### The volume per atom, formation energy and band gap of crystals that contain bismuth from calculation

This table holds calculated volume per atom, formation energy and band gap for 14 crystals that contain bismuth. The calculations used r2SCAN and were run in the unnamed code.

```
crystal     structure  volume per atom (Å³)  formation energy (eV/atom)  band gap (eV)
NbBiO4           P2/c                13.217                      -2.288           2.55
Li2NbBiO6         R-3                11.172                      -2.037           1.91
NbBiO4          P-4m2                12.466                      -2.026           0.74
CuBiF4           Cmmm                15.258                      -1.939           0.00
LiSn2BiO6      P4/mmm                13.001                      -1.535           2.68
MgBi2O6        Pmn2_1                13.237                      -1.248           0.54
Ca6SnBiN2       Fm-3m                23.281                      -1.077           0.00
EuBi3          P4/mmm                31.220                      -0.511           0.00
Pt4Bi3Sb5          R3                24.005                      -0.418           0.00
AlIn2BiAs2         Cm                29.344                      -0.294           0.00
In5Bi2AsP2         Cm                30.852                      -0.209           0.00
In2Ni3Bi2        C2/m                19.554                      -0.014           0.00
NiBi        NiAs type                19.228                       0.026           0.00
Rb3Ag3Bi2       P-6m2                35.877                       0.063           0.00
```

Crystals with a larger band gap mostly have a smaller volume per atom. Against this trend, NbBiO4 (P2/c) has a volume per atom of 13.217 Å³, which is larger than the 12.466 Å³ of NbBiO4 (P-4m2), although its band gap of 2.55 eV is larger than the 0.74 eV of NbBiO4 (P-4m2).